## Table of calculated Fermi velocity, density of states near the Fermi level and formation energy for crystals of space group I4/mmm

For 9 crystals of space group I4/mmm, the Fermi velocity, density of states near the Fermi level and formation energy given in the table were obtained from PBE calculations performed with ABINIT 10.8.3.

| crystal | mean Fermi velocity (×10⁵ m/s) | DOS within 0.2 eV of the Fermi level (states/eV per atom) | formation energy (eV/atom) |
|---|---|---|---|
| TiGe2 | 4.21 | 0.9 | -0.252 |
| Fe2Ni | 3.68 | 0.8 | -0.033 |
| Al3Mo | 3.06 | 0.8 | -0.256 |
| Al3W | 3.76 | 0.7 | -0.102 |
| Al2Pb | 11.07 | 0.5 | 0.226 |
| VSi2 | 5.01 | 0.4 | -0.417 |
| TaNi3 | 4.25 | 0.4 | -0.370 |
| TaPd3 | 5.16 | 0.4 | -0.486 |
| NbSi2 | 6.75 | 0.3 | -0.457 |

The formation energy ranges from -0.486 eV/atom for TaPd3 to 0.226 eV/atom for Al2Pb. A higher density of states near the Fermi level is mostly found in crystals whose formation energy is also higher.

For Al2Pb and TiGe2 the tendency does not hold. With 0.226 eV/atom, the formation energy of Al2Pb is higher than the -0.252 eV/atom of TiGe2, yet its density of states near the Fermi level, 0.5 states/eV per atom, is lower than 0.9 states/eV per atom. The 3 crystals that contain aluminium have a mean formation energy of -0.044 eV/atom, while the remaining ones average -0.336 eV/atom.